### Crystals that contain zinc: minimum direct gap and formation energy

This table lists the minimum direct gap and formation energy of 14 crystals that contain zinc, which I calculated with PBEsol in VASP 6.6.1. The column with the mean atomic mass comes from the formulas, not from the calculations.

```
crystal,structure,minimum direct gap (eV),mean atomic mass (u),formation energy (eV/atom)
ZnSi2SnO7,C2,3.19,32.02,-2.30
ZnAlGaO4,Imma,3.20,32.30,-2.31
RbZnCO3F,P-6m2,0.99,32.84,-1.68
MgZn2O3,P6_3mc,1.29,33.84,-1.90
ZnF2,P4_2/mnm,3.35,34.46,-2.30
Ca2Zn3O5,R3m,1.25,35.63,-1.95
Mg5Zn3S8,R3m,1.19,35.88,-1.13
CaZn5O6,P3m1,0.81,38.58,-1.68
Zn2Ga2O5,P6_3/mmc,1.11,38.91,-1.72
ZnCdRh4O8,F-43m,0.70,51.24,-0.95
ZnCdSn2O4,Pmm2,1.22,59.90,-1.15
ZnCd2SeS2,I-4m2,0.94,72.22,-0.64
ZnCd3SeS3,R3m,1.00,72.22,-0.63
Zn6Te5Se,P31m,1.08,92.44,-0.43
```

Crystals with a higher mean atomic mass mostly have a higher formation energy as well. Against this tendency, the formation energy of Ca2Zn3O5 (−1.95 eV/atom) is lower than that of RbZnCO3F (−1.68 eV/atom), although Ca2Zn3O5 has a higher mean atomic mass (35.63 u against 32.84 u).

I see the same kind of exception for Zn2Ga2O5 and Mg5Zn3S8. With 38.91 u, Zn2Ga2O5 has a higher mean atomic mass than Mg5Zn3S8 with 35.88 u, but its formation energy of −1.72 eV/atom is lower than the −1.13 eV/atom of Mg5Zn3S8. Of all the crystals here, Zn6Te5Se has the highest formation energy (−0.43 eV/atom) and ZnAlGaO4 the lowest formation energy (−2.31 eV/atom). Of the crystals in the table, 3 contain selenium. Their mean formation energy is −0.57 eV/atom, while the others average −1.73 eV/atom. Although Ca2Zn3O5 (35.63 u) and Mg5Zn3S8 (35.88 u) are close in mean atomic mass, their formation energy differs clearly, with −1.95 eV/atom for Ca2Zn3O5 against −1.13 eV/atom for Mg5Zn3S8.